# Results for crystals that contain oxygen: maximum atomic spin moment and band gap on the k-point mesh

Below are 13 crystals that contain oxygen. Their maximum atomic spin moment and band gap on the k-point mesh come from r2SCAN calculations run in VASP. All structures used here come from an earlier relaxation with PBE+U. Zero stands for any gap under 0.1 eV. The column for mean atomic mass is taken from the formula alone.

| crystal | structure | max. spin moment of an atom (μB) | gap on the k-point mesh (eV) | mean atomic mass (u) |
|---|---|---|---|---|
| Zn4CoO5 | P3m1 | 2.6 | 0.00 | 40.04 |
| Co2TeS2O8 | C2/c | 2.7 | 1.94 | 33.66 |
| V3Cu2MoO8 | C2/m | 1.7 | 0.00 | 35.99 |
| Ti3CrAg3O8 | R-3m | 2.8 | 0.19 | 43.15 |
| SrMn2Co2O8 | R-3 | 2.6 | 1.14 | 34.10 |
| BaCa2V6O12 | P-6 | 1.8 | 0.58 | 34.05 |
| La3Mn2O7 | Cmcm | 4.1 | 0.00 | 53.22 |
| Y2MnCrO6 | P2_1/c | 3.8 | 0.81 | 38.07 |
| NaFeS2O8 | P-3m1 | 4.2 | 1.47 | 22.58 |
| Ni2CuP2O8 | P2_1/c | 1.7 | 1.27 | 28.53 |
| CrMoO3F2 | P2_1/m | 3.7 | 0.52 | 33.42 |
| Ba2NiSeO6 | Fm-3m | 1.7 | 0.49 | 50.83 |
| Ca2LuNi3O7 | Pmmm | 1.4 | 0.00 | 41.78 |

On the whole, the band gap on the k-point mesh falls as the mean atomic mass rises: where the mean atomic mass is higher, the band gap on the k-point mesh tends to be smaller. One case against the tendency: Ba2NiSeO6 has a mean atomic mass of 50.83 u and V3Cu2MoO8 one of 35.99 u, but the band gap on the k-point mesh of Ba2NiSeO6 (0.49 eV) is larger than that of V3Cu2MoO8 (0.00 eV). The tendency also breaks for SrMn2Co2O8 and CrMoO3F2. The mean atomic mass is higher for SrMn2Co2O8 (34.10 u) than for CrMoO3F2 (33.42 u), yet the band gap on the k-point mesh is larger for SrMn2Co2O8 (1.14 eV) than for CrMoO3F2 (0.52 eV). The mean atomic mass is almost equal for Co2TeS2O8 (33.66 u) and SrMn2Co2O8 (34.10 u), but the band gap on the k-point mesh is 1.94 eV for the first and 1.14 eV for the second.

Some of these crystals exist only on paper. Calculations like these do not show which of them can be made.